For 8 palladium-doped crystals, change in volume per atom and distance to the site's neighbours were computed with VASP at the r2SCAN level and are collected below.

```
crystal  crystal structure                      defect  change in volume (%)  mean distance to neighbours (Å)
PbTe             rock salt  Pd-doped, cell of 32 atoms                 -2.58                           2.9510
RuGe             CsCl type  Pd-doped, cell of 32 atoms                  0.86                           2.6722
CoSb3                 Im-3  Pd-doped, cell of 32 atoms                  2.12                           2.6464
AlNi             CsCl type  Pd-doped, cell of 32 atoms                  0.67                           2.5772
NiCu                P4/mmm  Pd-doped, cell of 32 atoms                  1.50                           2.5532
Bi2SeO2             I4/mmm  Pd-doped, cell of 25 atoms                  4.01                           2.5281
PtS               P4_2/mmc  Pd-doped, cell of 32 atoms                  0.06                           2.3325
K2PtCl4             P4/mmm  Pd-doped, cell of 28 atoms                  0.03                           2.3185
```

No clear relation between change in volume per atom and distance to the site's neighbours is apparent in this table. Among all entries, Pd-doped Bi2SeO2 has the largest change in volume per atom at 4.01 %, while Pd-doped PbTe has the smallest at -2.58 %.